### Films with (100) faces, with calculated ionisation energy and band gap

The table below gives ionisation energy and band gap for 12 films with (100) faces, calculated with BLYP using SIESTA. The atomic positions and cell shapes were taken from a prior relaxation with PBE.

| crystal | crystal structure | film | ionisation energy (eV) | band gap (eV) |
|---|---|---|---|---|
| Sc2GeTe3Se(100) | Imm2 | 8.7 Å | 4.3 | 0.5 |
| Ga3SbAs2(100) | I-4m2 | 6.3 Å | 4.4 | 0.3 |
| As2Te3(100) | C2/m | 13.9 Å | 4.4 | 0.6 |
| Ga5Sb2As2P(100) | Imm2 | 6.3 Å | 4.5 | 0.5 |
| Ga2InAsP2(100) | Imm2 | 6.1 Å | 4.8 | 0.6 |
| Si5Ge(100) | I-4m2 | 3.9 Å, H-capped | 4.8 | 2.3 |
| ScSnSe2I(100) | I-4m2 | 6.8 Å | 4.9 | 0.6 |
| ScAlGa2O6(100) | – | 12 Å, Sc at the surface | 6.3 | 3.4 |
| AlGa2InO6(100) | – | 12 Å, In at the surface | 6.5 | 2.3 |
| AlGaO3(100) | – | 12 Å, Al at the surface | 6.7 | 3.0 |
| Al2O3(100) | C2/m | 17.4 Å | 6.7 | 4.4 |
| TiSiO4(100) | Cmmm | 15.7 Å | 7.2 | 0.9 |

The band gap ranges from 0.3 eV for Ga3SbAs2(100) to 4.4 eV for Al2O3(100). As a rule, the ionisation energy is higher where the band gap is larger. This is a tendency, not a strict law.

ScAlGa2O6(100) and TiSiO4(100) are an example where the tendency fails: the band gap of ScAlGa2O6(100) is larger (3.4 eV against 0.9 eV), and still its ionisation energy, 6.3 eV, is lower than the 7.2 eV found for TiSiO4(100). On average, the band gap is 3.3 eV for the 4 crystals that contain aluminium, and 0.8 eV for the rest.